The 11 films with (100) faces in the table below were calculated with PBE in Quantum ESPRESSO, and for each we give the work function and surface energy.

```
crystal	crystal structure	film	work function (eV)	surface energy (J/m²)
NbP(100)	I4_1md	5.0 Å	4.48	2.66
LiNiO2(100)	C2/m	7.2 Å	6.49	0.89
LaNiBN(100)	P4/nmm	7.5 Å	2.97	1.50
VRuN(100)	I-4m2	10.1 Å	4.21	1.46
AlCu3(100)	Pmmn	8.5 Å	4.77	1.31
HfTiN2(100)	P4/nmm	9.4 Å	3.49	2.46
LiNiP(100)	P4/nmm	5.6 Å	4.26	0.89
Ti2SiC(100)	P2_1/m	9.3 Å	3.50	1.39
TiMo(100)	Cmmm	4.8 Å	3.52	2.43
RuTe2(100)	Pnnm	10.7 Å	4.51	1.29
Ga2SbAsP2(100)	Imm2	7.8 Å	4.88	0.53
```

At the top end of the surface energy values sits NbP(100) with 2.66 J/m². At the bottom end is Ga2SbAsP2(100) with 0.53 J/m². On the whole, the surface energy falls as the work function rises. NbP(100) and Ti2SiC(100) run against this pattern. NbP(100) has the larger work function (4.48 eV vs. 3.50 eV), and still its surface energy, 2.66 J/m², is higher than the 1.39 J/m² found for Ti2SiC(100).